**Calculated volume per atom, Young's modulus and Debye temperature of crystals of space group P-6m2**

The volume per atom, Young's modulus and Debye temperature given here for 18 crystals of space group P-6m2 are results of MACE-MPA-0 calculations run in MACE.

| crystal | volume per atom (Å³) | Young's modulus (GPa) | elastic Debye temperature (K) |
|---|---|---|---|
| InNiSn2 | 23.0 | 47 | 180.6 |
| Pd4Bi3Sb | 22.7 | 66 | 177.4 |
| InCoSn2 | 22.4 | 56 | 196.7 |
| MgAl7 | 17.2 | 47 | 332.5 |
| TiAl6Co | 15.5 | 134 | 504.1 |
| YMn6Si3Ge2Sn | 14.6 | 191 | 460.2 |
| Ni2GeP | 13.4 | 117 | 353.8 |
| Mn3Fe3GeSn | 13.0 | 124 | 340.6 |
| Cu6PtRh | 12.8 | 129 | 297.6 |
| HfCo6Si3Ge3 | 12.6 | 264 | 498.0 |
| ScGaIn2O6 | 12.6 | 167 | 473.5 |
| ScGaCu2O4 | 12.4 | 123 | 431.4 |
| NbNi6Mo | 12.2 | 236 | 451.5 |
| MnAlIn2O6 | 11.7 | 179 | 501.9 |
| Zr2HfTaN4 | 11.6 | 380 | 547.4 |
| TaNbN2 | 10.9 | 458 | 585.2 |
| Ta3Nb5N8 | 10.9 | 457 | 607.7 |
| TiNb2N3 | 10.6 | 380 | 679.1 |

Crystals with a larger volume per atom tend to have a lower Young's modulus. YMn6Si3Ge2Sn has a larger volume per atom than ScGaCu2O4, 14.6 Å³ against 12.4 Å³. Its Young's modulus is nevertheless higher, 191 GPa against 123 GPa.

The tendency likewise fails for HfCo6Si3Ge3 and MnAlIn2O6. With 12.6 Å³, HfCo6Si3Ge3 exceeds MnAlIn2O6 (11.7 Å³) in volume per atom, yet the Young's modulus of HfCo6Si3Ge3 (264 GPa) is higher than that of MnAlIn2O6 (179 GPa). The mean volume per atom is 18.2 Å³ for the 4 crystals that contain tin and 13.4 Å³ for the others. MnAlIn2O6 and Zr2HfTaN4 have nearly the same volume per atom (11.7 Å³ and 11.6 Å³) but clearly different Young's moduli (179 GPa and 380 GPa).

These results do not establish that every crystal listed can be synthesised. Some of the crystals are known only from calculations.